Below are 12 crystals of the CdI2 type. Their densities of states near the Fermi level come from calculations with PBEsol, run in Elk. A different method, PBE, was used to relax the structures first. The mean atomic mass follows from the formula alone. No calculation of the crystal is needed for it.

| crystal | mean atomic mass (u) | DOS within 0.2 eV of the Fermi level (states/eV per atom) |
|---|---|---|
| IrTe2 | 149.14 | 0.61 |
| RhTe2 | 119.37 | 0.56 |
| TiTe2 | 101.02 | 0.50 |
| Al2Sn | 57.56 | 0.49 |
| Nb2C | 65.94 | 0.47 |
| Al2In | 56.26 | 0.43 |
| Al2Ge | 42.20 | 0.42 |
| PtTe2 | 150.09 | 0.42 |
| Al2Ga | 41.23 | 0.39 |
| BaSi2 | 64.50 | 0.33 |
| SrSi2 | 47.93 | 0.21 |
| CaSi2 | 32.08 | 0.19 |

The density of states near the Fermi level and the mean atomic mass tend to move together. A crystal with a higher density of states near the Fermi level usually has a higher mean atomic mass as well. Al2Sn and PtTe2 go against this tendency. Al2Sn has the higher density of states near the Fermi level of the two (0.49 states/eV per atom and 0.42 states/eV per atom), but its mean atomic mass of 57.56 u is lower than that of PtTe2, which is 150.09 u. The 3 crystals that contain silicon have a mean density of states near the Fermi level of 0.24 states/eV per atom. For the rest, the mean is 0.48 states/eV per atom.